Calculated mean nearest-neighbour distance and minimum optical phonon frequency of crystals of space group Pmm2

Listed here are 9 crystals of space group Pmm2 with their mean nearest-neighbour distance and minimum optical phonon frequency, all calculated with PBE using CP2K.

```
crystal	mean nearest-neighbour distance (Å)	min. optical phonon at Γ (cm⁻¹)
GeSn2Pb5	2.878	12.4
TaSiSnC	2.147	75.2
Al4SbAsP2	2.456	73.4
AlBSbN	1.905	117.9
Zr2TeN	2.542	97.9
BaPbAsBr	2.984	-25.1
ScAlAsP	2.477	87.9
RbYTeO	2.573	50.8
BaCaAsI	3.002	23.6
```

The values of minimum optical phonon frequency span the interval between BaPbAsBr, with -25.1 cm⁻¹, and AlBSbN, with 117.9 cm⁻¹. There is a general tendency for a larger mean nearest-neighbour distance to be accompanied by a lower minimum optical phonon frequency. Zr2TeN is an exception: its mean nearest-neighbour distance is larger than that of TaSiSnC (2.542 Å against 2.147 Å), yet its minimum optical phonon frequency is higher (97.9 cm⁻¹ against 75.2 cm⁻¹). By convention, the phonon frequencies tabulated here are given as negative where they are imaginary. A structure with such a frequency is not stable in this form. It should be borne in mind that calculations such as these do not establish whether the crystals can be made. Several exist only on paper.